Point defects in crystals that contain antimony: density of states near the Fermi level, distance to the site's neighbours and change in volume per atom

The table lists the density of states near the Fermi level, distance to the site's neighbours and change in volume per atom of 13 point defects in crystals that contain antimony, calculated with PBEsol in VASP.

```
crystal,crystal structure,defect,DOS within 0.4 eV of the Fermi level (states/eV per atom),mean distance to neighbours (Å),change in volume (%)
InBSbN,P3m1,"Sn-doped, −1.2% biaxial strain in the (0001) plane, cell of 36 atoms",0.154,2.296,0.277
Ga3SbP2,P3m1,8.33% Zn,0.087,2.371,-0.999
AuSb2,Pa-3,"P-doped, cell of 24 atoms",0.403,2.569,-1.958
Al2In2Sb3P,R3m,"Ge-doped, cell of 32 atoms",0.148,2.570,0.113
AlBSb2,P3m1,"Te-doped, cell of 36 atoms",0.173,2.574,0.901
AlGa2Sb2P,P3m1,"Se-doped, cell of 24 atoms",0.177,2.582,-0.707
SrCu2Sb2,P4/nmm,12.5% Cd,0.292,2.703,0.191
AgAuSb,P4/nmm,"Ni-doped, cell of 24 atoms",0.347,2.730,-2.138
CdSnBiSb,R3m,25% Al,0.212,2.738,-1.254
InBSb2,P-4m2,"Sn-doped, cell of 32 atoms",0.213,2.802,0.487
Mo3Sb7,Im-3m,16.7% W,0.822,2.826,0.123
TiSb2,I4/mcm,"Ga-doped, cell of 24 atoms",0.463,2.886,-1.054
CaHgGeSb2,P-6m2,25% Sc,0.421,3.472,-0.811
```

The density of states near the Fermi level ranges from 0.087 states/eV per atom for Ga3SbP2 with 8.33% Zn to 0.822 states/eV per atom for Mo3Sb7 with 16.7% W. Crystals with a larger distance to the site's neighbours tend to have a higher density of states near the Fermi level as well. CdSnBiSb with 25% Al and P-doped AuSb2 run against this tendency. The distance to the site's neighbours of CdSnBiSb with 25% Al is larger (2.738 Å against 2.569 Å), yet its density of states near the Fermi level is lower (0.212 states/eV per atom against 0.403 states/eV per atom). The comparison of Sn-doped InBSb2 with Ni-doped AgAuSb yields a further exception. Of the two, Sn-doped InBSb2 has the larger distance to the site's neighbours, 2.802 Å as opposed to 2.730 Å. Its density of states near the Fermi level, however, is lower: 0.213 states/eV per atom for Sn-doped InBSb2 against 0.347 states/eV per atom for Ni-doped AgAuSb. A mean density of states near the Fermi level of 0.137 states/eV per atom is found for the 3 entries that contain phosphorus, as against 0.350 states/eV per atom for the others.